**Formation energy and minimum direct gap for a set of crystals of space group P4mm**

For 8 crystals of space group P4mm, the formation energy and minimum direct gap were calculated with rev-vdW-DF2, using VASP 6.6.1, and the results are collected in the following table. The column of mean atomic masses was derived from the formulas, not from the calculations.

\begin{tabular}{lrrr}
\hline
crystal & formation energy (eV/atom) & mean atomic mass (u) & minimum direct gap (eV) \\
\hline
ZnCdPb2O4 & -1.1305 & 82 & 1.58 \\
CdSn5O6 & -1.3193 & 67 & 1.06 \\
GeSn3O4 & -1.3850 & 62 & 1.59 \\
Mg2CdGeO4 & -1.7084 & 37 & 1.10 \\
CaZnSn2O4 & -1.7647 & 51 & 1.80 \\
MgSnO3 & -1.9148 & 38 & 1.31 \\
ScBiO3 & -2.4788 & 60 & 2.18 \\
MgHfO3 & -3.0750 & 50 & 2.31 \\
\hline
\end{tabular}

Of the crystals listed, MgHfO3 has the largest minimum direct gap (2.31 eV), while CdSn5O6 has the smallest minimum direct gap (1.06 eV). The minimum direct gap and the formation energy are seen to move in opposite directions in most cases, so that crystals with a larger minimum direct gap tend to show a lower formation energy. Exceptions do occur. For ZnCdPb2O4, a minimum direct gap of 1.58 eV is found together with a formation energy of -1.1305 eV/atom, and for Mg2CdGeO4, a minimum direct gap of 1.10 eV together with a formation energy of -1.7084 eV/atom. Thus ZnCdPb2O4 has the larger minimum direct gap, but its formation energy is higher. Another case of this kind is found when GeSn3O4 is compared with MgSnO3. The larger minimum direct gap belongs to GeSn3O4 (1.59 eV versus 1.31 eV), but a formation energy of -1.3850 eV/atom is obtained for it, which is higher than the -1.9148 eV/atom of MgSnO3. Averaged over the 3 crystals that contain cadmium, the minimum direct gap comes to 1.25 eV, against 1.84 eV for the crystals that do not.